LDA (VWN) calculations in FLEUR supplied the band gaps of the 8 crystals that contain boron in the following table. No relaxation was performed at this stage. The structures had already been relaxed with rVV10. The mean atomic mass is fixed by the composition and is not an outcome of the calculations.

\begin{tabular}{lrrr}
\hline
crystal & structure & mean atomic mass (u) & band gap (eV) \\
\hline
BN & Fmm2 & 12.4 & 3.32 \\
AlBN2 & P-6m2 & 16.5 & 2.32 \\
GaBP2 & P-6m2 & 35.6 & 0.15 \\
BN & wurtzite & 12.4 & 5.01 \\
BN & P6\_3/mmc & 12.4 & 3.46 \\
BN & rock salt & 12.4 & 1.12 \\
InBP2 & P-6m2 & 46.9 & 0.00 \\
BN & P-6m2 & 12.4 & 4.17 \\
\hline
\end{tabular}

No crystal in the table exceeds BN (wurtzite) in band gap (5.01 eV), and none falls below InBP2 (0.00 eV). On the whole, the band gap is smaller where the mean atomic mass is higher. A departure from this is found for AlBN2 and BN (rock salt). Although the mean atomic mass of AlBN2 is higher (16.5 u versus 12.4 u), its band gap is larger (2.32 eV versus 1.12 eV).